Below are 6 crystals of space group R3m. For each, the longitudinal speed of sound and Young's modulus were calculated. The calculations used optB88-vdW in CP2K 2026.2.

| crystal | longitudinal speed of sound (km/s) | Young's modulus (GPa) |
|---|---|---|
| In2SbAs | 3.564 | 51 |
| Al2SbAs | 5.127 | 86 |
| InBSb2 | 3.725 | 57 |
| LiAgCl2 | 3.055 | 11 |
| Al3GaSb3P | 4.881 | 82 |
| AlGa3Sb3P | 4.406 | 78 |

Every crystal has the same rank in longitudinal speed of sound as in Young's modulus.